Calculations with PBEsol, carried out in VASP, gave the distance to the site's neighbours, substitution energy and change in volume per atom of 14 point defects in crystals that contain silver shown in the table.

```
crystal,crystal structure,defect,mean distance to neighbours (Å),substitution energy (eV),change in volume (%)
RbAgO,I4/mmm,"Pb-doped, cell of 36 atoms",2.20,0.45,1.59
NaAgCl2,P3m1,"Mn-doped, cell of 36 atoms",2.49,0.38,3.45
Cr2AgTe4,spinel,"Li-doped, cell of 28 atoms",2.65,-1.15,-0.33
AgP2,P2_1/c,"Sn-doped, cell of 24 atoms",2.66,0.74,2.73
CdCuAgSiTe4,I-4,"Au-doped, cell of 40 atoms",2.72,0.77,-1.00
CsRbInAgBr6,F-43m,"Ca-doped, cell of 40 atoms",2.78,-4.20,2.77
Li3Ga2Ag3,P-6m2,"In-doped, cell of 24 atoms",2.87,-0.06,2.05
Y2CoAgSb2,R3m,"Au-doped, cell of 24 atoms",2.87,-0.76,0.07
Al3Ag,C2/m,"In-doped, cell of 36 atoms",2.91,0.73,1.42
Ti2Ag,I4/mmm,"In-doped, cell of 27 atoms",2.92,-0.26,0.92
Ag3Sb,Pmm2,"Mg-doped, cell of 32 atoms",3.01,-0.64,0.40
CaAgP,P-62m,"Cd-doped, cell of 27 atoms",3.03,0.87,1.16
AgBiTe2,R-3m,"I-doped, cell of 28 atoms",3.17,-0.19,0.88
SrAg2Si2,I4/mmm,"Ba-doped, cell of 25 atoms",3.37,0.25,1.36
```

Among these crystals, the substitution energy reached its maximum of 0.87 eV for Cd-doped CaAgP and its minimum of -4.20 eV for Ca-doped CsRbInAgBr6. The substitution energy and the change in volume per atom did not show any consistent trend with respect to each other in this set.

Each defect was neutral, and its energy was computed for atoms exchanged with the pure elements.